**Point defects in crystals that contain zinc compared by maximum gap near the Fermi level and outward shift of the neighbours**

Collected below are 8 point defects in crystals that contain zinc and their maximum gap near the Fermi level and outward shift of the neighbours, each value the result of a PBEsol calculation in VASP.

| crystal | crystal structure | defect | max. gap near the Fermi level (eV) | mean outward shift of neighbours (Å) |
|---|---|---|---|---|
| ZnSiN2 | R3m | Si-on-N antisite (next to 3 Si and 1 Zn), cell of 28 atoms | 1.28 | 0.2 |
| MgZnSi2O6 | R3 | Si-on-Mg antisite, cell of 40 atoms | 2.90 | 0.1 |
| MgZn3SeS3 | R3m | Zn vacancy (next to 4 S), cell of 31 atoms | 1.83 | 0.0 |
| ZnHgS2 | R3m | S vacancy (next to 1 Hg and 3 Zn), cell of 27 atoms | 0.85 | −0.1 |
| Zn2Al3GaO8 | R-3m | O vacancy (next to 3 Al and 1 Zn), cell of 27 atoms | 2.07 | −0.1 |
| MgZnS2 | P-4m2 | S vacancy, +1.5% biaxial strain in the (001) plane, cell of 31 atoms | 1.97 | −0.2 |
| ZnCdW2O8 | P2 | W vacancy (4-fold site), cell of 23 atoms | 2.72 | −0.2 |
| Zn2TeS | R3m | Zn-on-Te antisite, cell of 28 atoms | 0.42 | −0.2 |

Whatever connection there may be between outward shift of the neighbours and maximum gap near the Fermi level, it does not show up in these numbers.